Using VASP 6.6.1 with TPSS, the density of states near the Fermi level and volume per atom were calculated for 15 crystals of space group Cmmm, and the results are gathered in the table.

| crystal | DOS within 0.2 eV of the Fermi level (states/eV per atom) | volume per atom (Å³) |
|---|---|---|
| InWO4 | 0.2 | 12.4 |
| TiSi | 0.5 | 14.2 |
| TaAg | 0.7 | 17.4 |
| Ni5Si3 | 0.4 | 10.7 |
| NaLiTa2Se6 | 0.2 | 23.6 |
| NaLiTa2S6 | 0.2 | 20.4 |
| AgW | 0.7 | 16.5 |
| HfSi | 0.4 | 17.2 |
| Ti2Nb2CN3 | 0.4 | 10.5 |
| AgMo | 0.7 | 16.0 |
| CoCu | 0.8 | 11.2 |
| NbSi | 0.5 | 15.8 |
| AgRe | 0.8 | 15.8 |
| Ga3Ni5 | 0.5 | 11.5 |
| CuIr | 1.0 | 13.5 |

No obvious connection between the density of states near the Fermi level and the volume per atom emerges from these values. Of the crystals in the table, 3 contain tantalum. Their mean volume per atom is 20.5 Å³, against 13.8 Å³ for the others. Whether each of these crystals can be made is not something calculations like these reveal. Some of them exist only on paper.